### Band gap and onset of strong absorption across crystals that contain oxygen

For 8 crystals that contain oxygen, I give the band gap and onset of strong absorption below. These are calculated values, obtained with TM as implemented in VASP.

```
crystal           structure  band gap (eV)  onset of absorption above 10 per μm (eV)
ZrGeO3     cubic perovskite           1.36                                      2.48
HfGeO3     cubic perovskite           1.45                                      2.53
TiGeO3     cubic perovskite           1.99                                      2.82
GeSnO3     cubic perovskite           1.75                                      2.93
ZrTiPb2O6            P4/mmm           1.73                                      3.05
Sr2ZrTiO6            P4/mmm           1.95                                      3.23
Ca2ZrTiO6            P4/mmm           1.82                                      3.37
GeSiO3     cubic perovskite           2.40                                      3.43
```

As a rule, the onset of strong absorption is higher where the band gap is larger, with some exceptions. Compare TiGeO3 with ZrTiPb2O6: TiGeO3 has the larger band gap (1.99 eV versus 1.73 eV), but an onset of strong absorption (2.82 eV) that is lower than that of ZrTiPb2O6 (3.05 eV). Mean onset of strong absorption: 2.84 eV for the 5 crystals that contain germanium, 3.22 eV for all others. For onset of strong absorption, the range runs from 2.48 eV for ZrGeO3 up to 3.43 eV for GeSiO3.

A calculation like this cannot tell me whether all of these crystals can be made. Some of them are known only on paper.